**Crystals that contain bismuth: band gaps**

In the table, 9 crystals that contain bismuth are given with their band gaps, which were obtained from PBE0 calculations in VASP. Prior to these calculations, the structures were relaxed with r2SCAN. No calculation is needed for the mean atomic mass, which is given by the formula.

```
crystal	mean atomic mass (u)	band gap (eV)
V2AlBiO8 (P-1)	38.82	3.8
V2GaBiO8 (P-1)	42.38	3.8
BiVO4 (I4_1/amd)	53.99	4.5
SrBi2O6 (P-31m)	66.84	3.5
Sn2Bi2O7 (Fd-3m)	69.76	4.5
CdBiS2Br (C2/m)	93.08	3.2
In3BiP2 (I-4m2)	102.56	0.3
Bi2SeO2 (I4/mmm)	105.79	1.7
TlBiS2 (R-3m)	119.37	1.7
```

The mean band gap is 3.6 eV for the 6 crystals that contain oxygen and 1.7 eV for all others. When the crystals are compared by mean atomic mass, those with the higher values are mostly found to have a smaller band gap. This does not hold for every pair. BiVO4 has a higher mean atomic mass than V2AlBiO8 (53.99 u against 38.82 u), but a larger band gap (4.5 eV against 3.8 eV). For Sn2Bi2O7 and V2GaBiO8, too, the tendency does not hold. The mean atomic mass of Sn2Bi2O7 is higher (69.76 u against 42.38 u), but a band gap of 4.5 eV is calculated for Sn2Bi2O7, which is larger than the 3.8 eV obtained for V2GaBiO8.

It should be kept in mind that some of these crystals exist only on paper. Calculations of this kind do not establish whether they can be made.